Table of bulk modulus and Debye temperature for crystals that contain selenium

All values of bulk modulus and Debye temperature in this table come from PET-OMat-S calculations performed with UPET 0.3.1 on 11 crystals that contain selenium.

| crystal | bulk modulus (GPa) | elastic Debye temperature (K) |
|---|---|---|
| MgZn3Se4 (Pm-3m) | 72 | 314.07 |
| TiZnCu2Se2S2 (Ama2) | 63 | 236.00 |
| Cd5SeS4 (Cm) | 51 | 212.08 |
| Mg4Hg4Se3S5 (R3m) | 48 | 200.21 |
| Cd3HgSe2S2 (Pm) | 48 | 182.79 |
| MgZn4Te2Se3 (R3m) | 47 | 229.87 |
| Zn2CdHgTe2Se2 (Pm) | 42 | 186.16 |
| MnCd4Te4Se (R3m) | 37 | 163.64 |
| Hg2TeSe (P-4m2) | 36 | 141.69 |
| Ga4FeAgSe8 (C2) | 34 | 216.15 |
| MgPbTeSe (P3m1) | 32 | 72.68 |

Moving to entries with a higher bulk modulus, one usually finds that the Debye temperature is higher as well. An exception is Cd3HgSe2S2: its bulk modulus (48 GPa) is higher than that of Ga4FeAgSe8 (34 GPa), yet its Debye temperature, 182.79 K, is lower than that of Ga4FeAgSe8 (216.15 K). Cd5SeS4 and MgZn4Te2Se3 provide a further exception: with 51 GPa, the bulk modulus of Cd5SeS4 is higher than the 47 GPa of MgZn4Te2Se3, while the Debye temperature of Cd5SeS4, at 212.08 K, is lower than that of MgZn4Te2Se3 (229.87 K).